## Calculated change in volume per atom and distance to the site's neighbours of point defects in crystals that contain selenium

The table holds calculated change in volume per atom and distance to the site's neighbours of 7 point defects in crystals that contain selenium. Method: r2SCAN. Program: VASP 6.6.1.

| crystal | crystal structure | defect | change in volume (%) | mean distance to neighbours (Å) |
|---|---|---|---|---|
| CdSe | rock salt | In-doped, cell of 54 atoms | 0.161 | 2.7968 |
| InAgSe2 | I-42d | Sn-doped, cell of 32 atoms | 0.828 | 2.6969 |
| SnPb3Te3Se | P4/mmm | Bi-doped, cell of 32 atoms | 0.458 | 3.2130 |
| YSe | rock salt | 25% P | −1.278 | 2.8673 |
| TiSn3Se4S4 | Cm | 25% P | 13.028 | 2.3005 |
| Cu2ZnSnSe4 | I-42m | As-doped, cell of 40 atoms | 3.048 | 2.6279 |
| Cd3Se2S | P3m1 | 25% Sb | 2.397 | 2.8248 |

The change in volume per atom is largest for TiSn3Se4S4 with 25% P (13.028 %) and smallest for YSe with 25% P (−1.278 %). Where the change in volume per atom is larger, the distance to the site's neighbours is mostly smaller. Compare Bi-doped SnPb3Te3Se and In-doped CdSe. For Bi-doped SnPb3Te3Se, the change in volume per atom is 0.458 %, for In-doped CdSe it is 0.161 %. So the change in volume per atom of Bi-doped SnPb3Te3Se is larger. But the distance to the site's neighbours of Bi-doped SnPb3Te3Se, 3.2130 Å, is larger than that of In-doped CdSe, 2.7968 Å. The mean change in volume per atom is 5.511 % for the 3 crystals that contain tin. It is 0.527 % for the rest.